For 9 crystals that contain gallium, the table reports the mean nearest-neighbour distance, density and density of states near the Fermi level, computed at the rSCAN level in GPAW 26.7.0. Unlike the other columns, the mean atomic mass is obtained from the formula alone.

\begin{tabular}{lrrrr}
\hline
crystal & mean atomic mass (u) & mean nearest-neighbour distance (Å) & density (g/cm³) & DOS within 0.2 eV of the Fermi level (states/eV per atom) \\
\hline
Ta3Ga2 (P4/mbm) & 136.5 & 2.56 & 13.7 & 0.30 \\
GaPd (CsCl type) & 88.1 & 2.66 & 10.1 & 0.32 \\
LuGa3 (Cu3Au type) & 96.0 & 2.94 & 8.9 & 0.36 \\
LuGa5Co (P4/mmm) & 83.2 & 2.57 & 8.5 & 0.25 \\
ZrGa5Co (P4/mmm) & 71.3 & 2.55 & 7.5 & 0.34 \\
GaBi (zinc blende) & 139.4 & 2.75 & 7.2 & 0.06 \\
GaGe (zinc blende) & 71.2 & 2.48 & 5.0 & 0.57 \\
GaP (NiAs type) & 50.3 & 2.57 & 4.9 & 0.34 \\
Sc6Ga2O (Fm-3m) & 47.2 & 2.38 & 4.2 & 1.03 \\
\hline
\end{tabular}

Within the table, the density of states near the Fermi level is highest for Sc6Ga2O, at 1.03 states/eV per atom, and lowest for GaBi, at 0.06 states/eV per atom. Crystals with a higher mean atomic mass tend to have a lower density of states near the Fermi level, although the relation is not strict. LuGa3 and LuGa5Co run against the tendency: with a mean atomic mass of 96.0 u against 83.2 u, LuGa3 has the higher mean atomic mass, whereas its density of states near the Fermi level, 0.36 states/eV per atom against 0.25 states/eV per atom, is higher.